Ionisation energy, surface energy, electron affinity and band gap for a set of films that contain magnesium

This table holds calculated ionisation energy, surface energy, electron affinity and band gap for 13 films that contain magnesium. The method is r2SCAN, the program VASP.

| crystal | crystal structure | film | ionisation energy (eV) | surface energy (J/m²) | electron affinity (eV) | band gap (eV) |
|---|---|---|---|---|---|---|
| MgS(11-20) | wurtzite | 14.1 Å | 6.75 | 0.7 | 2.63 | 4.124 |
| MgSe(110) | zinc blende | 12.6 Å | 6.50 | 0.5 | 3.13 | 3.374 |
| MgCd2S3(100) | Pmn2_1 | 4.1 Å | 6.48 | 0.5 | 3.50 | 2.974 |
| MgZn3Cd2S6(10-10) | P31m | 11.7 Å | 6.42 | 0.4 | 3.66 | 2.767 |
| MgZn4S5(100) | Imm2 | 7.6 Å | 6.39 | 0.6 | 3.19 | 3.206 |
| MgHfIn2O6(11-20) | P-3m1 | 3.5 Å | 6.38 | 0.7 | 3.83 | 2.550 |
| MgTe(11-20) | wurtzite | 9.1 Å | 6.20 | 0.4 | 2.85 | 3.347 |
| MgGa2SiN4(100) | I-42m | 11.4 Å | 6.10 | 3.5 | 5.65 | 0.444 |
| MgHgSe2(11-20) | R3m | 8.6 Å | 6.08 | 0.3 | 4.33 | 1.752 |
| Mg4HgTe5(100) | I-4 | 15.3 Å | 5.81 | 0.6 | 4.84 | 0.970 |
| MgGeP2(010) | Pna2_1 | 16.3 Å | 5.65 | 0.7 | 4.02 | 1.630 |
| Mg4Zn3O7(001) | C2/m | 13.4 Å | 5.49 | 1.5 | 3.29 | 2.206 |
| MgSnPbSe3(11-20) | P3m1 | 6.2 Å | 4.67 | 0.5 | 4.03 | 0.643 |

The highest ionisation energy in the table belongs to MgS(11-20), 6.75 eV, the lowest to MgSnPbSe3(11-20), 4.67 eV. Ionisation energy and band gap tend to rise together, with a higher ionisation energy mostly paired with a larger band gap.

MgGa2SiN4(100) and Mg4Zn3O7(001) run against this: MgGa2SiN4(100) has the higher ionisation energy (6.10 eV against 5.49 eV), yet its band gap is smaller (0.444 eV against 2.206 eV). MgZn3Cd2S6(10-10) is a further exception: its ionisation energy is higher than that of MgTe(11-20) (6.42 eV against 6.20 eV), yet its band gap is smaller (2.767 eV against 3.347 eV). The mean ionisation energy is 6.51 eV among the 4 crystals that contain sulfur and 5.88 eV among the rest.